## Maximum shift of a host atom, outward shift of the neighbours and defect formation energy for point defects in crystals that contain palladium

The table below covers 10 point defects in crystals that contain palladium. For each one it gives the maximum shift of a host atom, outward shift of the neighbours and defect formation energy as I computed them with MACE-MPA-0 in MACE.

```
crystal   crystal structure                                                       defect  max. shift of a host atom (Å)  mean outward shift of neighbours (Å)  defect formation energy (eV)
Hf2Pd          antifluorite                                 Pd vacancy, cell of 23 atoms                           0.12                                −0.119                          2.59
PdPt3Si4                 Pm                                 Pd vacancy, cell of 31 atoms                           0.21                                −0.112                          1.71
BaPd2           cubic Laves                                 Ba vacancy, cell of 23 atoms                           0.45                                −0.063                          1.50
PdSi                   Pnma                          Si-on-Pd antisite, cell of 32 atoms                           0.07                                 0.006                          1.29
AuPd                   R-3m                                 Pd vacancy, cell of 31 atoms                           0.05                                −0.025                          0.98
Ga5Pd                I4/mcm            Pd-on-Ga antisite (9-fold site), cell of 48 atoms                           0.19                                −0.070                          0.65
PdSe2                  Pa-3                                 Se vacancy, cell of 23 atoms                           0.14                                 0.020                          0.42
LuPd3            Cu3Au type                          Pd-on-Lu antisite, cell of 32 atoms                           0.04                                −0.036                          0.20
NiPd                   C2/m  Pd-on-Ni antisite (next to 5 Ni and 7 Pd), cell of 24 atoms                           0.10                                 0.046                         −0.04
Au3Pd            Cu3Au type                          Au-on-Pd antisite, cell of 32 atoms                           0.02                                 0.021                         −0.04
```

I see a tendency for a larger outward shift of the neighbours to come with a lower defect formation energy, with a few entries that don't follow it. One case that doesn't fit is the Si-on-Pd antisite in PdSi compared with the Pd-on-Ga antisite in Ga5Pd. The outward shift of the neighbours of the Si-on-Pd antisite in PdSi is 0.006 Å and that of the Pd-on-Ga antisite in Ga5Pd is −0.070 Å, but the defect formation energy of the Si-on-Pd antisite in PdSi (1.29 eV) is higher than the 0.65 eV of the Pd-on-Ga antisite in Ga5Pd. The outward shift of the neighbours ranges from −0.119 Å for the Pd vacancy in Hf2Pd up to 0.046 Å for the Pd-on-Ni antisite in NiPd.

I treated the defects as neutral and took the pure elements as the reference for exchanged atoms.